# Computed substitution energy and maximum gap near the Fermi level for a set of point defects in crystals that contain oxygen

The table below lists the substitution energy and maximum gap near the Fermi level of 12 point defects in crystals that contain oxygen, all calculated with PBE in Quantum ESPRESSO.

```json
[
  {"crystal": "LuTaO4", "crystal structure": "P2/c", "defect": "Sc-doped, cell of 24 atoms", "substitution energy (eV)": 0.681, "max. gap near the Fermi level (eV)": 4.3},
  {"crystal": "Na2AlInSi4O12", "crystal structure": "C2", "defect": "Sr-doped, cell of 40 atoms", "substitution energy (eV)": 0.222, "max. gap near the Fermi level (eV)": 3.8},
  {"crystal": "Si3GeO8", "crystal structure": "Cmmm", "defect": "Ga-doped, cell of 24 atoms", "substitution energy (eV)": 4.307, "max. gap near the Fermi level (eV)": 3.5},
  {"crystal": "GaBO3", "crystal structure": "R-3c", "defect": "Si-doped, cell of 40 atoms", "substitution energy (eV)": 2.659, "max. gap near the Fermi level (eV)": 3.4},
  {"crystal": "ZnBe3O4", "crystal structure": "Amm2", "defect": "Cl-doped, cell of 32 atoms", "substitution energy (eV)": 5.046, "max. gap near the Fermi level (eV)": 3.2},
  {"crystal": "MgZnSiGeO6", "crystal structure": "R3", "defect": "Cd-doped, cell of 40 atoms", "substitution energy (eV)": 4.094, "max. gap near the Fermi level (eV)": 3.0},
  {"crystal": "CaPtB2O6", "crystal structure": "R-3", "defect": "In-doped, cell of 40 atoms", "substitution energy (eV)": -2.138, "max. gap near the Fermi level (eV)": 2.2},
  {"crystal": "Sr2HfTiO6", "crystal structure": "I4/m", "defect": "N-doped, cell of 30 atoms", "substitution energy (eV)": 5.348, "max. gap near the Fermi level (eV)": 2.0},
  {"crystal": "Li5CuSO2", "crystal structure": "P4/mmm", "defect": "As-doped, cell of 36 atoms", "substitution energy (eV)": 3.128, "max. gap near the Fermi level (eV)": 1.8},
  {"crystal": "KNaTa2O6", "crystal structure": "P4/mmm", "defect": "W-doped, cell of 30 atoms", "substitution energy (eV)": 2.915, "max. gap near the Fermi level (eV)": 1.8},
  {"crystal": "Mg3ZnO4", "crystal structure": "Pm-3m", "defect": "Ga-doped, cell of 32 atoms", "substitution energy (eV)": 1.069, "max. gap near the Fermi level (eV)": 1.6},
  {"crystal": "In2O3", "crystal structure": "R-3c", "defect": "Ge-doped, cell of 30 atoms", "substitution energy (eV)": 0.852, "max. gap near the Fermi level (eV)": 0.7}
]
```

- Of all the crystals listed, Sc-doped LuTaO4 has the largest maximum gap near the Fermi level (4.3 eV) and Ge-doped In2O3 the smallest maximum gap near the Fermi level (0.7 eV).
- As far as this table goes, maximum gap near the Fermi level and substitution energy appear unrelated.
- Those that contain silicon, 3 in all, reach a mean maximum gap near the Fermi level of 3.4 eV, while the remaining crystals average 2.3 eV.